Formation energy and density of states near the Fermi level of crystals of four elements

We calculated the formation energy and density of states near the Fermi level of 10 crystals of four elements with r2SCAN, using GPAW. The results are collected in the table. Unlike the other columns, the mean atomic mass followed directly from the formula.

| crystal | structure | mean atomic mass (u) | formation energy (eV/atom) | DOS within 0.2 eV of the Fermi level (states/eV per atom) |
|---|---|---|---|---|
| HgPbTeS | Pmm2 | 142 | -0.30 | 0.0 |
| Al3InAsN3 | Pm | 39 | -0.80 | 0.1 |
| CoPtSiGe | Pmn2_1 | 89 | -0.41 | 0.2 |
| HgSnTeS | P4/mmm | 120 | -0.15 | 0.2 |
| VW2Si4Ge2 | C2/m | 75 | -0.20 | 0.3 |
| TiWSi2Ge2 | P4mm | 72 | -0.18 | 0.3 |
| Al5Ni3CuRh | P4mm | 48 | -0.68 | 0.3 |
| CoNiPt2Ge4 | Pm | 100 | -0.35 | 0.4 |
| TiNb2MoN4 | P3m1 | 48 | -1.15 | 0.4 |
| ZrTiTaAl5 | P4/mmm | 57 | -0.40 | 0.4 |

As a tendency, a higher mean atomic mass went with a higher formation energy in this table. Comparing CoNiPt2Ge4 with TiWSi2Ge2 gave an exception. CoNiPt2Ge4 had a higher mean atomic mass, 100 u against 72 u, and still a formation energy that was lower, -0.35 eV/atom against -0.18 eV/atom. The formation energy ranged from -1.15 eV/atom for TiNb2MoN4 to -0.15 eV/atom for HgSnTeS.